The Fermi velocity and density of states near the Fermi level of 18 crystals that contain palladium were obtained from PW91 calculations performed with SIESTA 5.4.2 and are collected in the table. Structural relaxation had been performed with PBE before the calculations reported here. Unlike the other quantities, the mean atomic mass follows from the composition alone and was not obtained from the calculations.

| crystal | structure | mean atomic mass (u) | mean Fermi velocity (×10⁵ m/s) | DOS within 0.2 eV of the Fermi level (states/eV per atom) |
|---|---|---|---|---|
| PdPtSi | I-4m2 | 109.86 | 6.97 | 0.436 |
| FeNiPdPt | Pmmm | 104.01 | 3.36 | 0.796 |
| FeNiPdIr | Pmmm | 103.29 | 3.40 | 0.874 |
| InCuAgPd | P3m1 | 98.16 | 8.46 | 0.335 |
| MnPd2Sb | Heusler | 97.38 | 6.00 | 0.380 |
| CoPdRu2 | P4/mmm | 91.87 | 3.28 | 1.369 |
| FeCoPd2 | Pmmm | 81.90 | 2.72 | 1.002 |
| FePd | WC type | 81.13 | 3.20 | 1.009 |
| MnFePd2 | Pmmm | 80.91 | 3.65 | 0.796 |
| Cu3Pd | Cu3Au type | 74.26 | 7.18 | 0.369 |
| CoNi2Pd | P4/mmm | 70.68 | 2.97 | 1.155 |
| Ni3Pd | Cmmm | 70.62 | 2.37 | 1.690 |
| Ni3Pd | Fm-3m | 70.62 | 2.22 | 1.593 |
| FeCo2Pd | P4mm | 70.03 | 3.35 | 0.855 |
| FeCoNiPd | Pmmm | 69.97 | 3.46 | 0.774 |
| Fe2CoPd | P4/mmm | 69.26 | 3.55 | 0.639 |
| MnFeNiPd | Pmmm | 68.97 | 3.26 | 0.961 |
| Mn2CoPd | P4/mmm | 68.81 | 3.54 | 0.433 |

A tendency is observed for the Fermi velocity to be lower where the density of states near the Fermi level is higher. CoPdRu2 goes against this: its density of states near the Fermi level is higher than that of FeCoPd2 (1.369 states/eV per atom against 1.002 states/eV per atom), yet its Fermi velocity is higher (3.28 ×10⁵ m/s against 2.72 ×10⁵ m/s). Averaged over the 7 crystals that contain nickel, the Fermi velocity is 3.01 ×10⁵ m/s. For the remaining crystals, the average is 4.72 ×10⁵ m/s. The Fermi velocity ranges from 2.22 ×10⁵ m/s for Ni3Pd (Fm-3m) to 8.46 ×10⁵ m/s for InCuAgPd.